# Point defects in crystals that contain sulfur: density of states near the Fermi level, change in volume per atom and distance to the site's neighbours

For 12 point defects in crystals that contain sulfur, I calculated density of states near the Fermi level, change in volume per atom and distance to the site's neighbours with PBEsol in the unnamed plane-wave code, and the table collects them.

| crystal | crystal structure | defect | DOS within 0.4 eV of the Fermi level (states/eV per atom) | change in volume (%) | mean distance to neighbours (Å) |
|---|---|---|---|---|---|
| PaSO | half-Heusler | As-doped, cell of 24 atoms | 1.59 | 2.016 | 2.71 |
| Pd4S | P-42_1c | O-doped, cell of 40 atoms | 0.63 | -0.951 | 2.38 |
| V5S4 | I4/m | C-doped, cell of 27 atoms | 0.62 | -1.639 | 2.15 |
| NbS | WC type | 5.56% Se | 0.58 | 0.773 | 2.57 |
| ReMoTe2S2 | Imm2 | 25% Sb | 0.48 | 1.833 | 2.67 |
| TiNbS4 | Cmmm | N-doped, cell of 24 atoms | 0.39 | -1.668 | 1.99 |
| Nb3S4 | P6_3/m | Mo-doped, cell of 28 atoms | 0.36 | -0.533 | 2.56 |
| Cu3AsS4 | I-42m | I-doped, cell of 32 atoms | 0.35 | 3.074 | 2.69 |
| CoSbS | Pmn2_1 | Mn-doped, cell of 24 atoms | 0.33 | 0.301 | 2.39 |
| CuPtAsS2 | Cmc2_1 | Sb-doped, cell of 30 atoms | 0.23 | 3.441 | 2.64 |
| Sn2TeS3 | Ima2 | 12.5% Bi | 0.23 | 1.213 | 2.88 |
| Cu2GeS3 | Imm2 | N-doped, cell of 30 atoms | 0.22 | -3.148 | 1.90 |

Sn2TeS3 with 12.5% Bi has the largest distance to the site's neighbours here (2.88 Å), and N-doped Cu2GeS3 the smallest (1.90 Å). Crystals with a larger distance to the site's neighbours mostly have a larger change in volume per atom as well, though not in every case. Sn2TeS3 with 12.5% Bi goes against this: its distance to the site's neighbours is larger than that of Sb-doped CuPtAsS2 (2.88 Å against 2.64 Å), yet its change in volume per atom is smaller, 1.213 % against 3.441 %.